Table of minimum optical phonon frequency and mean nearest-neighbour distance for crystals of two elements

Using GPAW with PBEsol, I obtained the minimum optical phonon frequency and mean nearest-neighbour distance of 8 crystals of two elements, listed in the table below.

```
crystal,min. optical phonon at Γ (cm⁻¹),mean nearest-neighbour distance (Å)
HfTe (WC type),182,2.8688
AgMo3 (P4/mmm),71,2.6296
Ag5Pt3 (R-3m),80,2.7997
SiS2 (P3_121),58,2.1478
HgPb (WC type),25,3.2922
VAl3 (I4/mmm),220,2.6487
SiSn2 (P3m1),35,2.6286
K3Bi (Fm-3m),55,3.6955
```

For these crystals, knowing the minimum optical phonon frequency says little about the mean nearest-neighbour distance. In this set, the mean nearest-neighbour distance is largest for K3Bi and smallest for SiS2.